# Volume per atom, shear modulus, maximum zone-centre phonon frequency without LO shift and Poisson's ratio for crystals of space group Pmm2

Below are 11 crystals of space group Pmm2 with their volume per atom, shear modulus, maximum zone-centre phonon frequency without LO shift and Poisson's ratio. All values are calculated: PET-MAD-S 1.6+D3(BJ), run in UPET.

| crystal | volume per atom (Å³) | shear modulus (GPa) | max. phonon at Γ, no LO shift (cm⁻¹) | Poisson's ratio |
|---|---|---|---|---|
| GaInAsP | 23.827 | 36 | 325.00 | 0.2723 |
| Mg2Cd2SeS3 | 24.440 | 18 | 361.91 | 0.3629 |
| Be3HgSe2S2 | 18.012 | 39 | 609.36 | 0.2847 |
| W3MoTe4Se4 | 23.385 | 23 | 314.99 | 0.2367 |
| Zn2Cd2SeS3 | 22.736 | 22 | 318.32 | 0.3492 |
| Mg3HgSe2S2 | 24.895 | 18 | 370.10 | 0.3511 |
| Be2Cd2SeS3 | 19.728 | 28 | 577.47 | 0.3292 |
| WMo3Se2S6 | 18.513 | 40 | 430.52 | 0.2075 |
| Al4As3P | 21.980 | 42 | 420.43 | 0.2571 |
| Zn3HgSe2S2 | 22.295 | 23 | 304.74 | 0.3431 |
| Cd2Hg2SeS3 | 26.178 | 12 | 274.43 | 0.3983 |

Crystals with a larger volume per atom mostly have a lower shear modulus. GaInAsP and Zn3HgSe2S2 go against this. GaInAsP has the larger volume per atom (23.827 Å³ against 22.295 Å³), yet its shear modulus is higher: 36 GPa against 23 GPa. Al4As3P and Be3HgSe2S2 break the tendency too. Al4As3P has the larger volume per atom (21.980 Å³ against 18.012 Å³), yet its shear modulus is higher (42 GPa against 39 GPa). Of all entries, Cd2Hg2SeS3 has the largest volume per atom (26.178 Å³) and Be3HgSe2S2 the smallest (18.012 Å³). For Al4As3P and Zn3HgSe2S2 the volume per atom is almost equal (21.980 Å³, 22.295 Å³). Their shear moduli differ clearly, 42 GPa and 23 GPa.